## Computed minimum optical phonon frequency, density, maximum zone-centre phonon frequency without LO shift and volume per atom for crystals of space group R3 that contain oxygen

For 12 crystals of space group R3 that contain oxygen, the table gives the minimum optical phonon frequency, density, maximum zone-centre phonon frequency without LO shift and volume per atom as calculated with PET-OMat-S in UPET.

| crystal | min. optical phonon at Γ (cm⁻¹) | density (g/cm³) | max. phonon at Γ, no LO shift (cm⁻¹) | volume per atom (Å³) |
|---|---|---|---|---|
| Li7VO6 | 174.2 | 2.622 | 684 | 8.8 |
| Mg2TiGeO6 | 185.8 | 4.260 | 677 | 10.3 |
| V2CoRuO6 | 127.8 | 5.652 | 561 | 10.5 |
| TiCr3O6 | 153.6 | 4.729 | 553 | 10.5 |
| ScNi2RuO6 | 162.8 | 5.487 | 691 | 10.9 |
| VCd2BO6 | 74.0 | 5.385 | 1070 | 11.8 |
| HfCd2GeO6 | 61.0 | 8.021 | 739 | 11.8 |
| SrCrFeAsO6 | -38.5 | 4.870 | 709 | 12.5 |
| MnFeBi2O6 | -375.8 | 8.063 | 545 | 12.9 |
| ScIn3O6 | 123.7 | 6.222 | 582 | 13.0 |
| InFeBi2O6 | 82.6 | 8.167 | 590 | 13.9 |
| Ag6MoSiO8 | 43.9 | 5.871 | 831 | 15.9 |

The minimum optical phonon frequency ranges from -375.8 cm⁻¹ for MnFeBi2O6 to 185.8 cm⁻¹ for Mg2TiGeO6. The crystals with a larger volume per atom mostly have a lower minimum optical phonon frequency. ScIn3O6 runs against this tendency: its volume per atom is larger than that of HfCd2GeO6 (13.0 Å³ vs. 11.8 Å³), but its minimum optical phonon frequency is higher (123.7 cm⁻¹ vs. 61.0 cm⁻¹). For MnFeBi2O6 and ScIn3O6, the volume per atom is almost the same (12.9 Å³, 13.0 Å³), while the minimum optical phonon frequency differs clearly (-375.8 cm⁻¹, 123.7 cm⁻¹). Averaged over the 3 crystals that contain iron, the minimum optical phonon frequency is -110.6 cm⁻¹. The remaining crystals average 123.0 cm⁻¹. Negative frequencies in the table denote imaginary modes, indicating that the structure is not stable in this form.